### Change in volume per atom and substitution energy for a set of point defects in crystals that contain silicon

For 6 point defects in crystals that contain silicon, the table gives change in volume per atom and substitution energy. The values come from optB88-vdW calculations that I run in CP2K.

| crystal | crystal structure | defect | change in volume (%) | substitution energy (eV) |
|---|---|---|---|---|
| Si3Pb | P-4m2 | Al-doped, cell of 32 atoms | −1.88 | −0.96 |
| Si9GeC2 | Cm | Al-doped, cell of 24 atoms | 0.41 | 0.07 |
| Si2GeSn | P3m1 | Bi-doped, cell of 32 atoms | 1.20 | 0.94 |
| SiGe2Sn | R3m | B-doped, cell of 28 atoms | −3.42 | 1.05 |
| Si5Ge | C2/m | Sb-doped, cell of 24 atoms | 1.67 | 1.19 |
| CoSi2 | fluorite | Na-doped, cell of 24 atoms | 3.01 | 2.48 |

On the whole, the substitution energy rises with the change in volume per atom: where the change in volume per atom is larger, the substitution energy tends to be higher too. Against this tendency, Al-doped Si9GeC2 has a larger change in volume per atom than B-doped SiGe2Sn (0.41 % against −3.42 %) and yet a lower substitution energy (0.07 eV against 1.05 eV).

The defect energies are for neutral defects, with atoms exchanged with the pure elements.